**Table of maximum shift of a host atom and defect formation energy for niobium vacancies**

For 16 niobium vacancies, PBEsol calculations in the unnamed code yield the maximum shift of a host atom and defect formation energy shown in the table.

```
crystal	crystal structure	defect	max. shift of a host atom (Å)	defect formation energy (eV)
NbCu3S4	P-43m	Nb vacancy, cell of 31 atoms	0.15	5.84
TiTaNb2C4	P2/m	Nb vacancy (site 1 of 2), cell of 31 atoms	0.07	5.70
TaNbC2	Pmma	Nb vacancy, cell of 31 atoms	0.08	5.34
HfTaNb2C4	P4mm	Nb vacancy (site 1 of 2), cell of 31 atoms	0.07	5.23
TaNbVN3	P-6	Nb vacancy, cell of 35 atoms	0.05	4.56
Ta2NbN3	P3	Nb vacancy (6-fold site), cell of 35 atoms	0.10	4.16
NbWSi3Ge	Pm	Nb vacancy (next to 2 Ge and 8 Si), cell of 23 atoms	0.15	3.85
Nb3Mo13	Pm-3m	Nb vacancy, cell of 31 atoms	0.04	3.68
Ti2NbSi2	P4/mbm	Nb vacancy, cell of 29 atoms	0.05	3.66
TiNb2MoSi8	C222	Nb vacancy, cell of 23 atoms	0.21	3.20
NbS2	–	Nb vacancy, sheet, cell of 35 atoms	0.15	3.16
Ta7Nb9	Pm-3m	Nb vacancy (next to 1 Nb and 7 Ta), cell of 31 atoms	0.14	3.15
Nb5Ge3B	P6_3/mcm	Nb vacancy (17-fold site), cell of 35 atoms	0.32	2.91
Nb	I4/mmm	Nb vacancy, +1.5% biaxial strain in the (001) plane, cell of 31 atoms	0.13	2.83
Nb7Ru	I4/mmm	Nb vacancy (site 1 of 3), cell of 31 atoms	0.05	2.56
Nb6BiSb	Pm-3	Nb vacancy, cell of 31 atoms	0.10	2.45
```

These results do not tie the maximum shift of a host atom to the defect formation energy in any consistent way. The Nb vacancy in Nb5Ge3B has the largest maximum shift of a host atom in the table, at 0.32 Å, and the Nb vacancy in Nb3Mo13 the smallest, at 0.04 Å.

All defects are neutral, and their energies refer to atoms exchanged with the pure elements.